# Computed values of minimum direct gaps for crystals of space group R3m

The following table holds calculated minimum direct gaps for 6 crystals of space group R3m. The calculations used G0W0@PBEsol and were run in VASP. Before these calculations, the structures were relaxed with rev-vdW-DF2. Unlike the other columns, the mean atomic mass is taken from the formula, not from the calculations.

| crystal | mean atomic mass (u) | minimum direct gap (eV) |
|---|---|---|
| AgPO3 | 37 | 3.61 |
| Ga2PCl | 51 | 2.39 |
| GaTe | 99 | 1.19 |
| NaPO3 | 20 | 6.17 |
| LiPO3 | 17 | 6.74 |
| Ga2PI | 74 | 1.39 |

The minimum direct gap ranges from 1.19 eV for GaTe to 6.74 eV for LiPO3. Without a single exception, the sequence in minimum direct gap runs opposite to the sequence in mean atomic mass. The 3 crystals that contain oxygen have a mean minimum direct gap of 5.51 eV, the others one of 1.66 eV.